Tabulated are calculated defect formation energy and maximum shift of a host atom (SevenNet-0, SevenNet) for 12 point defects in crystals that contain cobalt.

| crystal | crystal structure | defect | defect formation energy (eV) | max. shift of a host atom (Å) |
|---|---|---|---|---|
| AlCo2 | P-3m1 | Al vacancy, cell of 35 atoms | 3.2 | 0.26 |
| ZrTiCoSi2 | I-4m2 | Co vacancy, cell of 24 atoms | 1.7 | 0.15 |
| HfTiCo2Sb2 | R3m | Hf-on-Sb antisite (4-fold site), cell of 24 atoms | 1.6 | 0.07 |
| HfAl8Co4 | I4/mmm | Co vacancy, cell of 25 atoms | 1.5 | 0.08 |
| Mn3Co2Ni7 | P2/m | Ni vacancy (site 2 of 5), cell of 23 atoms | 1.1 | 0.11 |
| Fe4Co3Ni | Im-3m | Ni vacancy, cell of 31 atoms | 1.0 | 0.10 |
| Co2NiPt | P4/mmm | C interstitial, cell of 33 atoms | 0.6 | 0.07 |
| Zr4Co7Ge6 | Im-3m | Zr-on-Co antisite (6-fold site), cell of 34 atoms | 0.2 | 0.13 |
| YGa5Co | P4/mmm | Co interstitial, cell of 29 atoms | 0.2 | 0.28 |
| Cs2ScCoBr6 | P-3m1 | Cs interstitial, cell of 31 atoms | 0.0 | 1.36 |
| CoNiSi4 | Pmmn | Co-on-Ni antisite, cell of 24 atoms | -0.3 | 0.04 |
| V2CoNiSi2 | P-4m2 | Co interstitial, cell of 25 atoms | -0.6 | 0.09 |

The maximum shift of a host atom is largest for the Cs interstitial in Cs2ScCoBr6, at 1.36 Å, and smallest for the Co-on-Ni antisite in CoNiSi4, at 0.04 Å. Sorting by defect formation energy reveals no consistent pattern in the maximum shift of a host atom.

The defects are neutral, and their energies refer to atoms exchanged with the pure elements.